### Computed maximum shift of a host atom, outward shift of the neighbours and density of states near the Fermi level for a set of point defects in crystals that contain nitrogen

The table lists the maximum shift of a host atom, outward shift of the neighbours and density of states near the Fermi level of 8 point defects in crystals that contain nitrogen, calculated with PBEsol in VASP 6.6.1.

```
crystal  crystal structure                                               defect  max. shift of a host atom (Å)  mean outward shift of neighbours (Å)  DOS within 0.4 eV of the Fermi level (states/eV per atom)
CrMoN2                Pmm2                  Cr-on-Mo antisite, cell of 32 atoms                           0.05                                -0.039                                                       0.66
HfTi3N4              Pm-3m                  Ti-on-Hf antisite, cell of 32 atoms                           0.04                                -0.033                                                       0.40
ZrTi4N5               C2/m           Ti vacancy (site 2 of 2), cell of 29 atoms                           0.12                                 0.087                                                       0.33
ZrHfN2              P4/nmm                         Zr vacancy, cell of 31 atoms                           0.08                                 0.055                                                       0.26
TaNb2N3               Amm2  N vacancy (next to 2 Nb and 4 Ta), cell of 29 atoms                           0.02                                 0.012                                                       0.22
Ta3WN4               P-6m2                   Ta-on-W antisite, cell of 32 atoms                           0.01                                 0.005                                                       0.22
Hf3CN2               P-3m1           Hf vacancy (next to 6 N), cell of 23 atoms                           0.10                                 0.102                                                       0.17
Ga2PN                  R3m                    N-on-P antisite, cell of 28 atoms                           0.28                                -0.268                                                       0.06
```

The outward shift of the neighbours ranges from -0.268 Å for the N-on-P antisite in Ga2PN to 0.102 Å for the Hf vacancy in Hf3CN2. In this table, the density of states near the Fermi level does not follow the outward shift of the neighbours in any clear way.